# Crystals of space group Cm that contain nitrogen compared by minimum optical phonon frequency and Debye temperature

Here we compare 8 crystals of space group Cm that contain nitrogen by their minimum optical phonon frequency and Debye temperature. The values are not measured but calculated, with SevenNet-0 in SevenNet. The mean atomic mass needs no calculation of this kind, since it follows from the formula alone.

```
crystal     min. optical phonon at Γ (cm⁻¹)  mean atomic mass (u)  elastic Debye temperature (K)
TiSiN2O                                 135                    24                            620
Al3Ga4InN8                               98                    37                            607
HfSiN2O                                 125                    50                            433
YScIn2N4                                108                    52                            476
Hf2Ti3MoN6                               81                    57                            474
Hf2Ti3TaN6                               73                    64                            485
Hf3Nb3CrN7                               63                    69                            411
TaW2CN2                                  97                    98                            416
```

- Looking down the column for minimum optical phonon frequency, we find the highest value for TiSiN2O (135 cm⁻¹) and the lowest for Hf3Nb3CrN7 (63 cm⁻¹).
- Crystals with a higher minimum optical phonon frequency mostly have a lower mean atomic mass.
- An exception is TaW2CN2: its minimum optical phonon frequency is higher than that of Hf2Ti3TaN6 (97 cm⁻¹ against 73 cm⁻¹), yet its mean atomic mass is higher (98 u against 64 u).
- The mean minimum optical phonon frequency is 86 cm⁻¹ for the 4 crystals that contain hafnium and 110 cm⁻¹ for the rest of the table.